### Comparison of crystals of three elements by formation energy, density and volume per atom

For 6 crystals of three elements, the table gives the formation energy, density and volume per atom. These are calculated values, obtained with PET-OMat-S+D3(BJ) in UPET 0.3.1. The mean atomic mass in the table is taken from the formula, not from the calculations.

\begin{tabular}{lrrrr}
\hline
crystal & formation energy (eV/atom) & density (g/cm³) & volume per atom (Å³) & mean atomic mass (u) \\
\hline
Hf3SeS5 (P31m) & -1.64 & 6.47 & 22.10 & 86.1 \\
Al3InN4 (Cmmm) & -0.88 & 5.57 & 9.39 & 31.5 \\
Zn2TeSe (P-4m2) & -0.50 & 5.52 & 25.39 & 84.3 \\
TaSbBr8 (P2/m) & -0.99 & 4.97 & 31.45 & 94.2 \\
GaInS3 (R3c) & -0.64 & 4.64 & 20.07 & 56.1 \\
Al3AsP2 (Pmn2\_1) & -0.52 & 2.86 & 21.05 & 36.3 \\
\hline
\end{tabular}

As a rough rule in this set, the larger the volume per atom, the higher the mean atomic mass, with some pairs breaking the pattern. There are exceptions, Zn2TeSe among them. Its volume per atom (25.39 Å³) is larger than that of Hf3SeS5 (22.10 Å³), while its mean atomic mass (84.3 u) is lower than that of Hf3SeS5 (86.1 u). Of all entries, TaSbBr8 has the largest volume per atom (31.45 Å³) and Al3InN4 has the smallest volume per atom (9.39 Å³).